## Computed maximum shift of a host atom and defect formation energy for point defects in crystals that contain silicon

This entry records the maximum shift of a host atom and defect formation energy of 10 point defects in crystals that contain silicon. The values came from PET-OMat-S calculations run in UPET 0.3.1.

| crystal | crystal structure | defect | max. shift of a host atom (Å) | defect formation energy (eV) |
|---|---|---|---|---|
| Si4Ge3Sn | Pm | Si vacancy (site 3 of 4), +0.75% biaxial strain in the (100) plane, cell of 31 atoms | 1.97 | 1.36 |
| Si7Sn | Cmm2 | Cu interstitial, cell of 25 atoms | 0.23 | 1.08 |
| YPt2Si2 | P4/nmm | Pt vacancy (5-fold site), cell of 29 atoms | 0.29 | 3.06 |
| CoNiSi4 | R-3m | Ni interstitial, cell of 25 atoms | 0.09 | 0.27 |
| V5Si3 | P6_3/mcm | Si vacancy, cell of 31 atoms | 0.22 | 2.13 |
| SiGe3 | C2/m | Si vacancy, +0.8% biaxial strain in the (100) plane, cell of 31 atoms | 0.33 | 2.54 |
| ZrTi3Si8 | Amm2 | Si vacancy (next to 4 Si and 4 Ti), cell of 35 atoms | 0.11 | 1.35 |
| Pt8Si3Ge | P2/m | Pt vacancy (next to 1 Ge, 6 Pt and 3 Si), cell of 23 atoms | 0.23 | 1.44 |
| SiC4 | R3m | C vacancy (site 1 of 8), cell of 39 atoms | 0.21 | 3.99 |
| ZrCo2Si2 | Fmmm | Si vacancy, −1% biaxial strain in the (110) plane, cell of 24 atoms | 0.15 | 3.21 |

No clear relation between the defect formation energy and the maximum shift of a host atom was seen in this table. The Si vacancy in Si4Ge3Sn came out with the largest maximum shift of a host atom (1.97 Å), while the Ni interstitial in CoNiSi4 had the smallest maximum shift of a host atom (0.09 Å).

All defects were treated as neutral, and the energies refer to atoms exchanged with the pure elements.